**Computed change in volume per atom and density of states near the Fermi level across point defects in crystals that contain carbon**

For 17 point defects in crystals that contain carbon, the table gives change in volume per atom and density of states near the Fermi level. The values come from r2SCAN calculations that I run in VASP 6.6.1.

\begin{tabular}{lrrrr}
\hline
crystal & crystal structure & defect & change in volume (\%) & DOS within 0.4 eV of the Fermi level (states/eV per atom) \\
\hline
Si3GeSnC3 & Pm & 8.33\% B & 0.710 & 0.06 \\
WC & WC type & N-doped, cell of 36 atoms & -0.218 & 0.11 \\
GeSn3C2 & P6\_3mc & 5.56\% Ga & -1.777 & 0.13 \\
Hf4C3N & R-3m & Cl-doped, cell of 32 atoms & 2.090 & 0.22 \\
YC2 & I4/mmm & Ca-doped, cell of 24 atoms & 1.105 & 0.24 \\
TiNbC2 & R-3m & 12.5\% B & 1.174 & 0.29 \\
NbSiC2 & Pm & 10\% Ta & -0.062 & 0.29 \\
Hf2InC & P6\_3/mmc & 25\% Ta & -3.367 & 0.30 \\
Ta4NbC5 & C2/m & W-doped, cell of 30 atoms & -0.442 & 0.31 \\
Nb2AlC & P6\_3/mmc & Zn-doped, cell of 32 atoms & -0.006 & 0.35 \\
Ta3SiC2 & P6\_3/mmc & 25\% B & 1.380 & 0.36 \\
W2C & P-31m & 16.7\% Ti & -0.281 & 0.41 \\
TaMoC2 & Imm2 & 25\% W & -1.293 & 0.44 \\
VMoC & Cm & 25\% Nb, +1\% biaxial strain in the (11-20) plane & 1.856 & 0.48 \\
V2CN & P4/mmm & 12.5\% B & 0.472 & 0.64 \\
TaNbC2 & P-6m2 & 11.1\% Hf & 0.728 & 0.66 \\
Sc2C & CdI2 type & Ta-doped, cell of 27 atoms & -1.948 & 0.77 \\
\hline
\end{tabular}

Of all the crystals here, Cl-doped Hf4C3N comes out with the largest change in volume per atom (2.090 %), while Hf2InC with 25% Ta has the smallest (−3.367 %). Here the density of states near the Fermi level and the change in volume per atom seem unrelated, at least in any way the table makes clear.